# Single layers: mean nearest-neighbour distance, energy above the bulk, band gap and density of states near the Fermi level

Calculated values of mean nearest-neighbour distance, energy above the bulk, band gap and density of states near the Fermi level follow for 12 single layers. Method: rVV10. Program: unnamed code.

```
crystal    mean nearest-neighbour distance (Å)  energy above the bulk (J/m²)  band gap (eV)  DOS within 0.2 eV of the Fermi level (states/eV per atom)
ReWTeS3                                 2.4734                         0.464           0.00                                                        0.5
Zr2TiWTe8                               2.8316                         0.481           0.00                                                        0.7
HfTi2Se6                                2.6083                         0.422           0.00                                                        0.3
VSnS4                                   2.4440                         0.406           0.00                                                        0.4
FeS                                     2.1849                         0.469           0.00                                                        0.5
Ta5Te2                                  2.9101                         0.595           0.00                                                        0.7
TiNbSe                                  2.6989                         0.564           0.00                                                        0.7
ZrHfTeS3                                2.6260                         0.346           0.00                                                        0.1
NiPS4                                   2.1052                         0.382           0.00                                                        0.4
TaNbPdSe6                               2.5694                         0.438           0.00                                                        0.2
CrGa2S4                                 2.3289                         0.376           0.00                                                        0.4
HfTiSe4                                 2.6221                         0.410           0.00                                                        0.2
```

Ta5Te2 has the highest energy above the bulk in the table, at 0.595 J/m². ZrHfTeS3 has the lowest, at 0.346 J/m². The trend is positive. Crystals whose energy above the bulk is higher usually show a higher density of states near the Fermi level. Compare TaNbPdSe6 and NiPS4. Energy above the bulk: 0.438 J/m² and 0.382 J/m². Density of states near the Fermi level: 0.2 states/eV per atom and 0.4 states/eV per atom. So TaNbPdSe6 has the higher energy above the bulk but the lower density of states near the Fermi level. The 6 crystals that contain sulfur have a mean energy above the bulk of 0.407 J/m². The others average 0.485 J/m².